In the table that follows, 10 crystals of space group P4/mmm are listed together with their density and mean nearest-neighbour distance, as calculated with RPBE in SIESTA. The mean atomic mass is included for comparison. It is obtained from the formula rather than from the calculations.

```
crystal   density (g/cm³)  mean nearest-neighbour distance (Å)  mean atomic mass (u)
TiMoN2              7.073                                 2.16                 42.96
TiNbN2              6.694                                 2.19                 42.20
NbMoN2              8.414                                 2.20                 54.22
TiPbSeO2            6.938                                 2.32                 73.21
CoAu               13.946                                 2.75                127.95
GaInS2              4.725                                 2.78                 62.17
GaInSe2             5.627                                 2.93                 85.62
La2AsN              5.983                                 2.94                 91.69
GaInTe2             6.034                                 3.11                109.94
Sb                  6.447                                 3.14                121.76
```

In general, a higher mean atomic mass is accompanied by a larger mean nearest-neighbour distance, although the relation is not strict. The tendency does not hold for CoAu and La2AsN. Here CoAu has the higher mean atomic mass (127.95 u, against 91.69 u for La2AsN), but its mean nearest-neighbour distance, 2.75 Å, is smaller than the 2.94 Å found for La2AsN. In the series GaInS2 2.78 Å, GaInSe2 2.93 Å, GaInTe2 3.11 Å, in which a single element is replaced by the next one down its group, the mean nearest-neighbour distance rises at each step.